Crystals of space group R3: mean nearest-neighbour distance, minimum direct gap and density

This table lists the mean nearest-neighbour distance, minimum direct gap and density of 12 crystals of space group R3, calculated with HSE06 in VASP 6.6.1. Not every crystal listed here has necessarily been made, and calculations of this kind cannot establish whether it can be. Some are known only on paper.

<table>
<tr><th>crystal</th><th>mean nearest-neighbour distance (Å)</th><th>minimum direct gap (eV)</th><th>density (g/cm³)</th></tr>
<tr><td>AlIn6Sb7</td><td>2.7750</td><td>0.563</td><td>5.4</td></tr>
<tr><td>Sc3Ga3WO12</td><td>1.9255</td><td>4.975</td><td>5.8</td></tr>
<tr><td>Sc3Al3WO12</td><td>1.8982</td><td>5.070</td><td>5.0</td></tr>
<tr><td>BaCaScNbO6</td><td>2.1055</td><td>4.861</td><td>5.2</td></tr>
<tr><td>GaIn6P7</td><td>2.4861</td><td>1.563</td><td>4.7</td></tr>
<tr><td>BaSrScNbO6</td><td>2.1395</td><td>4.462</td><td>5.6</td></tr>
<tr><td>GaIn6Sb7</td><td>2.7717</td><td>0.336</td><td>5.6</td></tr>
<tr><td>BaSrScBiO6</td><td>2.1970</td><td>3.759</td><td>6.7</td></tr>
<tr><td>Sc3In3WO12</td><td>2.0034</td><td>4.572</td><td>6.3</td></tr>
<tr><td>BaSrScSbO6</td><td>2.1447</td><td>5.598</td><td>6.0</td></tr>
<tr><td>GaIn6As7</td><td>2.5778</td><td>0.500</td><td>5.5</td></tr>
<tr><td>Si3Ge3N8</td><td>1.7578</td><td>4.905</td><td>4.8</td></tr>
</table>

In general, a larger minimum direct gap is accompanied by a smaller mean nearest-neighbour distance, with some exceptions. One case that departs from this is BaSrScSbO6, whose minimum direct gap of 5.598 eV exceeds the 4.572 eV of Sc3In3WO12, while its mean nearest-neighbour distance of 2.1447 Å is larger than the 2.0034 Å of Sc3In3WO12.

Within the table, the mean nearest-neighbour distance is largest for AlIn6Sb7, at 2.7750 Å, and smallest for Si3Ge3N8, at 1.7578 Å. Moving down the group gives a mean nearest-neighbour distance that increases without exception: GaIn6P7 2.4861 Å, GaIn6As7 2.5778 Å, GaIn6Sb7 2.7717 Å.